Results of a calculation of lattice parameter a and density for crystals of the CsCl type that contain oxygen

For this numerical experiment the lattice parameter a and density of 12 crystals of the CsCl type that contain oxygen were calculated with PBE, using VASP, and the results are collected in the following table. No calculation was needed for the mean atomic mass, which is obtained directly from the chemical formula.

```
crystal	a (Å)	density (g/cm³)	mean atomic mass (u)
OsO	2.79	15.75	103
HgO	3.03	12.96	108
BiO	3.22	11.17	112
SmO	3.04	9.80	83
RhO	2.76	9.40	59
SnO	3.13	7.27	67
NiO	2.58	7.19	37
FeO	2.65	6.43	36
GaO	2.83	6.25	43
SrO	3.14	5.55	52
CaO	2.94	3.67	28
CO	2.50	3.00	14
```

The density and the mean atomic mass broadly rise together: crystals whose density is higher usually also have a higher mean atomic mass. One pair that departs from this trend is OsO and BiO. Although the density of OsO is higher (15.75 g/cm³ compared with 11.17 g/cm³), its mean atomic mass of 103 u is lower than the 112 u found for BiO. That BiO is less dense than OsO even though its atoms are heavier is explained by the room they occupy, with a volume per atom of 16.72 Å³ against 10.87 Å³. Density being mean atomic mass divided by volume per atom, the larger volume outweighs the greater mass.